**Data for copper-doped crystals that contain molybdenum: calculated density of states near the Fermi level, distance to the site's neighbours and change in volume per atom**

The table below lists the density of states near the Fermi level, distance to the site's neighbours and change in volume per atom of 8 copper-doped crystals that contain molybdenum. All values were calculated with PBEsol in the unnamed plane-wave code.

```
crystal    crystal structure                      defect  DOS within 0.4 eV of the Fermi level (states/eV per atom)  mean distance to neighbours (Å)  change in volume (%)
PtMo3                  Pm-3n  Cu-doped, cell of 32 atoms                                                       0.94                            2.724                -0.688
NiMoP                  P-62m  Cu-doped, cell of 27 atoms                                                       0.66                            2.573                 0.431
Ir3Mo               P6_3/mmc  Cu-doped, cell of 24 atoms                                                       0.64                            2.709                -0.502
CrMo3N4                P-6m2  Cu-doped, cell of 32 atoms                                                       0.48                            2.127                 1.079
MoN                   P6_3mc  Cu-doped, cell of 32 atoms                                                       0.44                            2.190                -0.284
MoP                  WC type  Cu-doped, cell of 36 atoms                                                       0.38                            2.447                 0.047
Al3Ru4Mo              I4/mmm  Cu-doped, cell of 32 atoms                                                       0.37                            2.623                -0.083
MgMnMo2N4              P-3m1  Cu-doped, cell of 32 atoms                                                       0.28                            2.210                -0.074
```

The change in volume per atom ranges from -0.688 % for Cu-doped PtMo3 to 1.079 % for Cu-doped CrMo3N4. Broadly, the distance to the site's neighbours moves against the change in volume per atom: a larger change in volume per atom mostly goes with a smaller distance to the site's neighbours. One exception is Cu-doped NiMoP. Its change in volume per atom is larger than that of Cu-doped MoN (0.431 % against -0.284 %), yet its distance to the site's neighbours is larger (2.573 Å against 2.190 Å).